Calculated change in volume per atom, distance to the site's neighbours and density of states near the Fermi level for point defects in crystals that contain aluminium

In this example, VASP 6.6.1 and r2SCAN were used to calculate the change in volume per atom, distance to the site's neighbours and density of states near the Fermi level for 12 point defects in crystals that contain aluminium, and the results are collected in the table below.

```
crystal,crystal structure,defect,change in volume (%),mean distance to neighbours (Å),DOS within 0.4 eV of the Fermi level (states/eV per atom)
Al3Ru2,I4/mmm,"Zn-doped, cell of 25 atoms",0.11,2.7935,0.30
Ti8Al4CN3,P-3m1,16.7% O,-0.17,2.1395,0.43
Al2AsN,P3m1,"C-doped, cell of 36 atoms",-0.23,2.0238,0.10
Al4CuPt3,R3,25% Sn,8.19,2.7467,0.27
NbAl6W,P4/mmm,8.33% Zn,-0.56,2.7643,0.28
AlPd,CsCl type,"Pb-doped, cell of 32 atoms",2.75,2.8080,0.32
HfAl2,P6_3/mmc,"Sc-doped, cell of 36 atoms",0.38,3.1228,0.34
Al3Ni2,R-3m,12.5% Pd,1.85,2.6504,0.61
La3AlO,Pm-3m,"S-doped, cell of 40 atoms",3.55,2.6964,0.66
Mo2AlN,P6_3/mmc,25% P,3.98,2.4887,0.58
Zr2Al4C5,R-3m,8.33% In,1.95,2.2424,0.15
AlCu,C2/m,20% Sn,6.68,2.8123,0.23
```

A first guess might be that change in volume per atom and distance to the site's neighbours go together, but in this table they show no clear relation. A quick scan shows that the change in volume per atom ranges from -0.56 % for NbAl6W with 8.33% Zn up to 8.19 % for Al4CuPt3 with 25% Sn.